**Crystals of space group Pmm2: band gap and effective electron mass**

We calculated the band gap and effective electron mass of 6 crystals of space group Pmm2. The method was LDA, and the program was CP2K. The atomic positions and cell shapes were taken from a prior PBE+D3(BJ) relaxation. The mean atomic mass is not a calculated result. It follows directly from the chemical formula.

\begin{tabular}{lrrr}
\hline
crystal & band gap (eV) & mean atomic mass (u) & electron mass (mₑ) \\
\hline
ZnSn3O4 & 0.61 & 60.69 & 0.5 \\
ZnSnO2 & 1.29 & 54.02 & 0.6 \\
Al3InB4N8 & 0.54 & 21.94 & 0.6 \\
Al3GaB4N8 & 2.36 & 19.12 & 0.7 \\
B4PN3 & 0.49 & 14.53 & 0.3 \\
AlB7N8 & 2.06 & 13.42 & 0.6 \\
\hline
\end{tabular}

There is a tendency for effective electron mass and band gap to move in the same direction. Crystals with a larger effective electron mass mostly show a larger band gap. Al3InB4N8 and ZnSn3O4 run against this trend. Al3InB4N8 has the larger effective electron mass (0.6 mₑ against 0.5 mₑ). Yet its band gap is smaller, at 0.54 eV against 0.61 eV. The band gap of Al3GaB4N8 is the largest in this set, at 2.36 eV. At the other end, B4PN3 has a band gap of 0.49 eV. The mean band gap is 1.65 eV for the 3 crystals that contain aluminium. It is 0.80 eV for all other crystals listed.

The band gaps in this study come from LDA. Such band gaps are usually smaller than measured ones.